Crystals of the Cu3Au type: shear modulus and bulk modulus

Below are the shear modulus and bulk modulus of 15 crystals of the Cu3Au type. They were calculated with VASP, using PBEsol.

| crystal | shear modulus (GPa) | bulk modulus (GPa) |
|---|---|---|
| LiLa3 | 10.3 | 28 |
| Mg3In | 20.8 | 43 |
| Sc3Zn | 37.7 | 64 |
| NbCd3 | 55.9 | 113 |
| NiAg3 | 37.4 | 137 |
| CuAu3 | 36.3 | 173 |
| ZrPd3 | 90.1 | 197 |
| Au3Pt | 25.6 | 199 |
| Cu3Ru | 54.5 | 201 |
| TiNi3 | 106.8 | 214 |
| Co3Ir | 154.1 | 227 |
| ScIr3 | 128.0 | 274 |
| VPt3 | 124.1 | 275 |
| Mn3Fe | 159.4 | 313 |
| CoIr3 | 212.7 | 362 |

CoIr3 had the highest bulk modulus in the table (362 GPa), and LiLa3 had the lowest bulk modulus (28 GPa). Crystals with a higher bulk modulus mostly had a higher shear modulus as well. Au3Pt and NbCd3 did not follow this tendency. Au3Pt had the higher bulk modulus of the two (199 GPa against 113 GPa), but its shear modulus of 25.6 GPa was lower than the 55.9 GPa of NbCd3. The comparison of CuAu3 with Sc3Zn gave another exception. CuAu3 had the higher bulk modulus, at 173 GPa against 64 GPa, and yet its shear modulus was lower, at 36.3 GPa against 37.7 GPa.